**Results for films with (001) faces: density of states near the Fermi level and work function**

The table lists density of states near the Fermi level and work function for 17 films with (001) faces. We compute all values with LDA in VASP. We take structures that were relaxed beforehand with PBE, not with the method of these calculations.

| crystal | crystal structure | film | DOS within 0.2 eV of the Fermi level (states/eV per atom) | work function (eV) |
|---|---|---|---|---|
| GaPt(001) | P2_13 | 9.9 Å | 0.362 | 4.9 |
| Cu2Sb(001) | P4/nmm | 12.3 Å | 0.407 | 4.8 |
| Fe(001) | bcc | 7.1 Å | 1.319 | 4.3 |
| Al4Ni3(001) | C2/m | 9.1 Å | 0.552 | 4.7 |
| NbPS(001) | Immm | 18.0 Å | 0.434 | 5.4 |
| TiCoSi(001) | Pnma | 13.8 Å | 1.089 | 4.0 |
| MnGe(001) | P2_13 | 4.8 Å | 0.974 | 4.8 |
| TiW2(001) | C2/m | 9.0 Å | 1.011 | 3.5 |
| Al5Cd(001) | P2/m | 7.2 Å | 0.464 | 4.2 |
| Mo(001) | bcc | 6.3 Å | 1.302 | 4.1 |
| W(001) | bcc | 20.7 Å | 0.709 | 4.4 |
| Ni2SiGe(001) | P2_1/m | 17.3 Å | 0.366 | 4.7 |
| InAs(001) | rock salt | 14.4 Å | 0.649 | 4.9 |
| WMo(001) | P2_1/m | 10.4 Å | 0.755 | 4.4 |
| HfNbO4(001) | P2_1/c | 5.3 Å | 0.432 | 4.7 |
| Pd2SiGe(001) | P2_1/m | 12.6 Å | 0.430 | 4.8 |
| Te(001) | Pm-3m | 9.6 Å | 0.703 | 4.7 |

The table shows the work function mostly running against the density of states near the Fermi level: higher density of states near the Fermi level, smaller work function. MnGe(001) and Al5Cd(001) do not fit the tendency. With the higher density of states near the Fermi level (0.974 states/eV per atom against 0.464 states/eV per atom), MnGe(001) still has the larger work function (4.8 eV against 4.2 eV).

One more counterexample comes from InAs(001) and Ni2SiGe(001). For density of states near the Fermi level, we get 0.649 states/eV per atom for InAs(001) and 0.366 states/eV per atom for Ni2SiGe(001). For work function, we get 4.9 eV for InAs(001) and 4.7 eV for Ni2SiGe(001). So InAs(001) has the higher density of states near the Fermi level but the larger work function. Among these crystals, Fe(001) shows the highest density of states near the Fermi level (1.319 states/eV per atom), while GaPt(001) shows the lowest (0.362 states/eV per atom).